# Elastic constant C44, longitudinal speed of sound, shear modulus and transverse speed of sound of crystals that contain aluminium

Each of the 14 crystals that contain aluminium in this table has its elastic constant C44, longitudinal speed of sound, shear modulus and transverse speed of sound from a PET-OMat-S calculation run in UPET 0.3.1.

| crystal | C44 (GPa) | longitudinal speed of sound (km/s) | shear modulus (GPa) | transverse speed of sound (km/s) |
|---|---|---|---|---|
| Al2In4Sb3N3 (P3m1) | 11.6 | 3.55 | 11.56 | 1.443 |
| BaAl2 (cubic Laves) | 38.8 | 4.79 | 37.94 | 3.049 |
| Al4NiCu3 (R3) | 29.6 | 5.27 | 23.78 | 2.058 |
| AlNi2Cu2 (R-3m) | 58.1 | 5.44 | 56.70 | 2.731 |
| Al2CoCu2 (R3m) | 57.0 | 5.51 | 48.66 | 2.822 |
| NbAl2Co (I-4m2) | 38.4 | 5.83 | 40.41 | 2.632 |
| LiAl3 (Cu3Au type) | 31.0 | 6.63 | 31.34 | 3.737 |
| ZrAl3 (Cu3Au type) | 73.6 | 6.79 | 63.40 | 3.922 |
| Al5As2P3 (R3m) | 38.3 | 6.83 | 43.43 | 3.902 |
| Mn4Al5Ni (P4/mmm) | 119.7 | 6.97 | 84.21 | 3.994 |
| LaScAl2O6 (P-3m1) | 114.5 | 7.43 | 67.47 | 3.840 |
| Al2Ga3BN6 (P3m1) | 110.4 | 8.71 | 127.95 | 5.150 |
| Al2InB5N8 (I-4m2) | 129.1 | 9.96 | 130.18 | 5.572 |
| Al5B2N7 (R3m) | 106.1 | 10.38 | 100.54 | 5.580 |

The highest shear modulus in the table belongs to Al2InB5N8, at 130.18 GPa, and the lowest shear modulus to Al2In4Sb3N3, at 11.56 GPa. Sorting the table by shear modulus reveals a broad trend: crystals with a higher shear modulus mostly have a higher elastic constant C44 too. Al5As2P3 and BaAl2 do not fit the pattern. The shear modulus of Al5As2P3, 43.43 GPa, is higher than that of BaAl2, 37.94 GPa, but its elastic constant C44 is lower: 38.3 GPa versus 38.8 GPa. Al2Ga3BN6 and Mn4Al5Ni also go against the trend: Al2Ga3BN6 has the higher shear modulus, 127.95 GPa against 84.21 GPa, yet its elastic constant C44 is lower than that of Mn4Al5Ni, 110.4 GPa against 119.7 GPa. A mean shear modulus of 119.56 GPa for the 3 crystals that contain boron stands against 46.26 GPa for all the others.